Table: mean nearest-neighbour distance and density of crystals of space group Pm that contain germanium

For 8 crystals of space group Pm that contain germanium, the table lists mean nearest-neighbour distance and density. These are calculated values, obtained with PBE in GPAW 26.7.0. The mean atomic masses come straight from the chemical formulae rather than from the calculations.

| crystal | mean atomic mass (u) | mean nearest-neighbour distance (Å) | density (g/cm³) |
|---|---|---|---|
| Ta2PtWSi2Ge2 | 117.78 | 2.5398 | 12.3 |
| HfTa3Si2Ge2 | 115.35 | 2.5932 | 11.6 |
| HfNb3Si3Ge | 76.76 | 2.5508 | 7.8 |
| Co2Pd2Si3Ge | 60.95 | 2.3389 | 7.3 |
| Si3Ge5C4 | 41.29 | 1.9490 | 4.5 |
| Be2Ge2As3P | 52.38 | 2.2887 | 4.4 |
| Si8Ge7C | 46.57 | 2.2836 | 3.8 |
| SiGe5P8 | 45.64 | 2.3424 | 3.2 |

The density ranges from 3.2 g/cm³ for SiGe5P8 up to 12.3 g/cm³ for Ta2PtWSi2Ge2. If you compare two crystals, the one with the higher density usually has the higher mean atomic mass as well.

Si3Ge5C4 has a higher density than Si8Ge7C (4.5 g/cm³ against 3.8 g/cm³), but its mean atomic mass, 41.29 u, is lower than that of Si8Ge7C, 46.57 u. Although the atoms of Si8Ge7C are heavier than those of Si3Ge5C4, it is still less dense, because its volume per atom is larger: 20.5 Å³ compared with 15.1 Å³.